### Comparison of crystals that contain selenium by calculated densities of states near the Fermi level

Calculations with r2SCAN in GPAW 26.7.0 were carried out for 9 crystals that contain selenium. The resulting densities of states near the Fermi level are summarized in the table. The calculations were carried out on structures that had already been relaxed with LDA. The mean atomic mass is not a result of the calculations but follows directly from the chemical formula.

| crystal | structure | mean atomic mass (u) | DOS within 0.2 eV of the Fermi level (states/eV per atom) |
|---|---|---|---|
| GaCuSe2 | Pmn2_1 | 73 | 0.02 |
| SrNbSeO2 | P4/mmm | 58 | 0.30 |
| Pt2TeSeS2 | Cm | 110 | 0.18 |
| ZrTiSe4 | I-4m2 | 76 | 0.16 |
| VCoSe4 | Cmmm | 71 | 0.63 |
| GaCuSe2 | P4/mmm | 73 | 0.37 |
| LuCoTeSe | P3m1 | 110 | 0.69 |
| GaCuSe2 | I4_1/amd | 73 | 0.36 |
| Na2Hg2SeC | P-6m2 | 90 | 0.20 |

Values of the density of states near the Fermi level range from 0.02 states/eV per atom for GaCuSe2 (Pmn2_1) to 0.69 states/eV per atom for LuCoTeSe. No clear relation between mean atomic mass and density of states near the Fermi level is apparent in this table.